# Point defects in crystals that contain germanium: gap between filled and empty levels and defect formation energy

The table below lists the gap between filled and empty levels and defect formation energy of 7 point defects in crystals that contain germanium, calculated with PBE in Quantum ESPRESSO.

```json
[
  {"crystal": "CsRbGeF6", "crystal structure": "F-43m", "defect": "Cs-on-Rb antisite, cell of 36 atoms", "gap between filled and empty levels (eV)": 6.0, "defect formation energy (eV)": -0.10},
  {"crystal": "Zr2SiGeO8", "crystal structure": "I-4", "defect": "Ge-on-Zr antisite (site 2 of 2), cell of 24 atoms", "gap between filled and empty levels (eV)": 1.5, "defect formation energy (eV)": 8.28},
  {"crystal": "Si3Ge", "crystal structure": "P2_1/m", "defect": "Ge vacancy (next to 3 Ge and 1 Si), cell of 31 atoms", "gap between filled and empty levels (eV)": 0.0, "defect formation energy (eV)": 2.26},
  {"crystal": "SiGe", "crystal structure": "Cm", "defect": "Si vacancy (site 2 of 6), cell of 35 atoms", "gap between filled and empty levels (eV)": 0.0, "defect formation energy (eV)": 2.79},
  {"crystal": "RuGe", "crystal structure": "P2_13", "defect": "Ru vacancy, cell of 31 atoms", "gap between filled and empty levels (eV)": 0.0, "defect formation energy (eV)": 0.15},
  {"crystal": "SiGe4", "crystal structure": "R-3m", "defect": "Si interstitial, cell of 31 atoms", "gap between filled and empty levels (eV)": 0.0, "defect formation energy (eV)": 3.16},
  {"crystal": "SrGe2", "crystal structure": "CdI2 type", "defect": "N interstitial, cell of 28 atoms", "gap between filled and empty levels (eV)": 0.0, "defect formation energy (eV)": 0.69}
]
```

Within this set, the defect formation energy shows no evident dependence on the gap between filled and empty levels. A comparison of group means shows that the 4 crystals that contain silicon average 4.12 eV in defect formation energy, and the others 0.25 eV.